Listed below are defect formation energy, maximum shift of a host atom and outward shift of the neighbours of 11 germanium vacancies. All values were calculated with SevenNet-l3i5 using SevenNet.

| crystal | crystal structure | defect | defect formation energy (eV) | max. shift of a host atom (Å) | mean outward shift of neighbours (Å) |
|---|---|---|---|---|---|
| Si2GeN4 | Imma | Ge vacancy, cell of 27 atoms | 7.0 | 0.155 | 0.1 |
| Ge3PbO8 | Immm | Ge vacancy (site 2 of 2), cell of 23 atoms | 10.1 | 0.421 | 0.1 |
| HfTiSiGe | Pm | Ge vacancy (next to 3 Hf, 2 Si and 4 Ti), cell of 31 atoms | 1.9 | 0.200 | 0.0 |
| Si5Ge6Sn | Pm | Ge vacancy (site 5 of 6), cell of 23 atoms | 2.6 | 0.350 | −0.3 |
| SiGe2Sn | P3m1 | Ge vacancy (site 2 of 4), cell of 31 atoms | 1.8 | 0.301 | −0.3 |
| TiGeO4 | F-43m | Ge vacancy, cell of 23 atoms | 12.3 | 0.279 | −0.3 |
| Ge5C | C2/m | Ge vacancy (site 4 of 5), cell of 23 atoms | 0.7 | 0.476 | −0.3 |
| SiGe7 | P3m1 | Ge vacancy (site 4 of 7), cell of 31 atoms | 1.6 | 0.373 | −0.3 |
| SiGeSn2 | R3m | Ge vacancy, cell of 27 atoms | 1.2 | 0.405 | −0.4 |
| SiGe4Sn3 | P3m1 | Ge vacancy (site 3 of 4), cell of 31 atoms | 1.0 | 0.462 | −0.4 |
| SiGeSn | P3m1 | Ge vacancy (next to 4 Si), cell of 23 atoms | 1.3 | 2.146 | −0.6 |

The highest defect formation energy is that of the Ge vacancy in TiGeO4, at 12.3 eV, and the lowest is that of the Ge vacancy in Ge5C, at 0.7 eV. Broadly, defect formation energy falls as maximum shift of a host atom rises. The tendency fails for the Ge vacancy in Ge3PbO8 and the Ge vacancy in SiGe2Sn: maximum shift of a host atom 0.421 Å against 0.301 Å, defect formation energy 10.1 eV against 1.8 eV. The crystal with the larger maximum shift of a host atom, the Ge vacancy in Ge3PbO8, has the higher defect formation energy. The defects carry no charge, and their energies assume exchange of atoms with the pure elements.